## Results: net spin moment per atom, work function and density of states near the Fermi level of films that contain arsenic

For 9 films that contain arsenic, we calculated the net spin moment per atom, work function and density of states near the Fermi level with PBEsol in VASP, and the results are collected below. Before these calculations, all structures had been relaxed using PBE.

| crystal | crystal structure | film | net moment per atom (μB) | work function (eV) | DOS within 0.2 eV of the Fermi level (states/eV per atom) |
|---|---|---|---|---|---|
| YMnAs2(100) | P4/nmm | 7.7 Å | 0.551 | 3.91 | 0.6 |
| Cr3AsP2(001) | – | 9 Å, As at the surface | 0.428 | 4.89 | 0.8 |
| MnNiAs(110) | half-Heusler | 10.0 Å | 1.333 | 4.53 | 0.4 |
| Mn2As(001) | P4/nmm | 6.3 Å | 1.840 | 3.87 | 1.2 |
| TiInAs2(11-20) | P3m1 | 8.4 Å | 0.053 | 4.75 | 0.7 |
| LiFeAs(100) | P4/nmm | 7.6 Å | 0.538 | 4.19 | 0.7 |
| CeAsS(100) | P4/nmm | 3.9 Å | 0.220 | 4.32 | 1.9 |
| Fe2As(100) | P4/nmm | 9.2 Å | 1.421 | 4.64 | 0.9 |
| NbMnAs2(10-10) | P-3m1 | 12.4 Å | 0.827 | 4.86 | 0.7 |

The table shows no clear relationship between the density of states near the Fermi level and the work function. The density of states near the Fermi level ranges from 0.4 states/eV per atom for MnNiAs(110) up to 1.9 states/eV per atom for CeAsS(100).